We calculated density and lattice parameter a for 10 crystals with the rock-salt structure. The runs used PBE in VASP. Results are in the table. With PBE, volumes are usually a little larger than measured. This makes the densities a little too low.

| crystal | density (g/cm³) | a (Å) |
|---|---|---|
| KI | 2.97 | 7.19 |
| KLu | 3.93 | 7.13 |
| NaLu | 5.17 | 6.33 |
| CdTe | 6.92 | 6.13 |
| LiLu | 5.93 | 5.88 |
| AgS | 6.28 | 5.29 |
| BBi | 9.94 | 5.28 |
| CuAu | 12.54 | 5.17 |
| GaW | 12.44 | 5.14 |
| TmH | 9.91 | 4.85 |

Sorting by lattice parameter a roughly reverses the order by density. A larger lattice parameter a mostly means a lower density. CuAu and TmH go against this. CuAu has the larger lattice parameter a (5.17 Å against 4.85 Å), yet its density is higher: 12.54 g/cm³ against 9.91 g/cm³. LiLu 5.88 Å, NaLu 6.33 Å, KLu 7.13 Å: one element steps down its group, and the lattice parameter a goes up at every step.